Crystals of four elements: density, formation energy and mean nearest-neighbour distance

The density, formation energy and mean nearest-neighbour distance below are computed values. We got them with MACE-MPA-0 in MACE 0.3.16, for 10 crystals of four elements. Everything is calculated except the mean atomic mass. That one you read off the formula.

| crystal | structure | mean atomic mass (u) | density (g/cm³) | formation energy (eV/atom) | mean nearest-neighbour distance (Å) |
|---|---|---|---|---|---|
| ZrHf2SiO8 | I-4m2 | 50.4 | 6.8 | −3.2875 | 1.8585 |
| Li3GaIn2O6 | C2/m | 34.7 | 5.4 | −1.9114 | 2.0937 |
| Na2AlBC2 | P-6m2 | 18.0 | 2.4 | 0.3636 | 2.1240 |
| Ba3CaRu2O9 | P-3m1 | 53.2 | 6.1 | −2.2025 | 2.1700 |
| MgCu2SnS4 | P-3m1 | 49.8 | 3.5 | −0.4196 | 2.2563 |
| Si2GeSnSe8 | P3 | 73.3 | 3.1 | −0.1489 | 2.3323 |
| Al4Ga3As6P | Cm | 57.0 | 4.1 | −0.4424 | 2.4516 |
| RhIrSb2Se2 | P2_1 | 116.1 | 9.5 | −0.5047 | 2.5811 |
| K2TaNbSe6 | Pmm2 | 82.6 | 4.7 | −0.8260 | 2.6599 |
| Sr8Sb4H2O | I4/mmm | 80.4 | 4.6 | −1.2348 | 2.7770 |

The mean nearest-neighbour distance runs from 1.8585 Å for ZrHf2SiO8 up to 2.7770 Å for Sr8Sb4H2O. Now compare the mean atomic mass with the mean nearest-neighbour distance. A higher mean atomic mass mostly comes with a larger mean nearest-neighbour distance. Here's an exception. The mean atomic mass of ZrHf2SiO8, 50.4 u, is higher than the 18.0 u of Na2AlBC2. Even so, the mean nearest-neighbour distance of ZrHf2SiO8 is smaller: 1.8585 Å, where Na2AlBC2 has 2.1240 Å. The mean atomic mass of ZrHf2SiO8 is 50.4 u. For MgCu2SnS4 it's 49.8 u. Almost the same. But the mean nearest-neighbour distance is 1.8585 Å for one and 2.2563 Å for the other.